Calculations with optB88-vdW in CP2K yield the density of states near the Fermi level and work function of the 6 films with (11-20) faces that contain nitrogen in the table. All structures used here had previously been relaxed with PBEsol.

| crystal | crystal structure | film | DOS within 0.2 eV of the Fermi level (states/eV per atom) | work function (eV) |
|---|---|---|---|---|
| VMoN2(11-20) | P-6m2 | 4.2 Å | 0.61 | 4.35 |
| ZrHfN2(11-20) | P-6m2 | 6.3 Å | 0.55 | 3.96 |
| TaNbCN(11-20) | R3m | 9.4 Å | 0.45 | 4.22 |
| RuMoN2(11-20) | P6_3/mmc | 4.3 Å | 0.80 | 4.69 |
| TiNb3CN3(11-20) | R3m | 7.7 Å | 0.41 | 3.95 |
| Nb2CN(11-20) | P-6m2 | 7.4 Å | 0.72 | 4.34 |

The density of states near the Fermi level of RuMoN2(11-20), 0.80 states/eV per atom, is the highest in the table, and that of TiNb3CN3(11-20), 0.41 states/eV per atom, is the lowest. A larger work function mostly goes with a higher density of states near the Fermi level. The tendency does not hold for VMoN2(11-20) and Nb2CN(11-20): the work function of VMoN2(11-20) is larger (4.35 eV against 4.34 eV), but its density of states near the Fermi level, 0.61 states/eV per atom, is lower than that of Nb2CN(11-20), 0.72 states/eV per atom. Among the crystals, 3 contain niobium. Their mean density of states near the Fermi level is 0.53 states/eV per atom, that of the others 0.65 states/eV per atom.